**Young's modulus, lattice parameter a and effective hole mass for a set of crystals of space group Pmm2 that contain sulfur**

The table below lists the Young's modulus, lattice parameter a and effective hole mass of 6 crystals of space group Pmm2 that contain sulfur, calculated with PBEsol in the unnamed plane-wave code. The mean atomic mass in the table is not a result of the calculations but follows directly from the formula.

| crystal | Young's modulus (GPa) | a (Å) | hole mass (mₑ) | mean atomic mass (u) |
|---|---|---|---|---|
| Mg3HgTe3S | 34.49 | 4.45 | 0.3 | 86.0 |
| MgCdSeS | 44.26 | 4.16 | 0.4 | 61.9 |
| Zn3HgTe3S | 58.28 | 4.27 | 0.1 | 101.4 |
| ZnCdSeS | 59.97 | 4.00 | 0.2 | 72.2 |
| BeCdSeS | 76.97 | 3.75 | 0.3 | 58.1 |
| MgZn5S6 | 80.74 | 3.82 | 0.4 | 45.3 |

Effective hole mass and mean atomic mass run roughly against each other: the crystals with a larger effective hole mass mostly have a lower mean atomic mass. A counterexample is given by Mg3HgTe3S and ZnCdSeS. Although Mg3HgTe3S has the larger effective hole mass (0.3 mₑ against 0.2 mₑ), a higher mean atomic mass is obtained for it (86.0 u against 72.2 u). Averaged over the 3 crystals that contain magnesium, the effective hole mass comes to 0.4 mₑ, while the other crystals give a mean of 0.2 mₑ. These results say nothing about whether all the crystals can be produced. Some of them are purely hypothetical.